Table of substitution energy and distance to the site's neighbours for carbon-doped crystals

For 17 carbon-doped crystals, the table reports the substitution energy and distance to the site's neighbours as calculated with r2SCAN in VASP 6.6.1.

```
crystal   crystal structure                     defect  substitution energy (eV)  mean distance to neighbours (Å)
BN              zinc blende  C-doped, cell of 54 atoms                     4.716                             1.58
MoB2                 P6/mmm  C-doped, cell of 24 atoms                     1.935                             1.63
WB2                P6_3/mmc  C-doped, cell of 48 atoms                     3.135                             1.70
Au2P3                  C2/m  C-doped, cell of 30 atoms                     1.744                             1.80
V5SiB2               I4/mcm  C-doped, cell of 32 atoms                     0.356                             1.88
PdTeSe                 P3m1  C-doped, cell of 27 atoms                     4.614                             2.08
ScAl5N6                C2/m  C-doped, cell of 36 atoms                     4.578                             2.09
Ti8N5                 P-4m2  C-doped, cell of 26 atoms                     1.940                             2.11
GaB2As3                P3m1  C-doped, cell of 24 atoms                     2.966                             2.15
InN                wurtzite  C-doped, cell of 36 atoms                     3.276                             2.17
TaNb3N4                  Cm  C-doped, cell of 24 atoms                     1.944                             2.23
NbN               NiAs type  C-doped, cell of 36 atoms                     1.726                             2.24
In4As3P                 R3m  C-doped, cell of 32 atoms                     3.434                             2.24
PbO2               P4_2/mnm  C-doped, cell of 24 atoms                     6.852                             2.28
ZrHf2N2                 R3m  C-doped, cell of 35 atoms                     1.704                             2.28
YSc4GaN6               P2/m  C-doped, cell of 24 atoms                     4.146                             2.29
YSc2N3                 P2/m  C-doped, cell of 24 atoms                     4.011                             2.34
```

Of all entries, C-doped YSc2N3 has the largest distance to the site's neighbours (2.34 Å) and C-doped BN the smallest distance to the site's neighbours (1.58 Å). No clear pattern connects the substitution energies in this table with the distances to the site's neighbours. The 5 crystals that contain boron have a mean distance to the site's neighbours of 1.79 Å, the others a mean of 2.18 Å. With substitution energies of 1.744 eV and 1.726 eV, C-doped Au2P3 and C-doped NbN are close in substitution energy. Their distances to the site's neighbours, 1.80 Å and 2.24 Å, are not. Each defect is neutral, and its energy counts atoms as exchanged with the pure elements.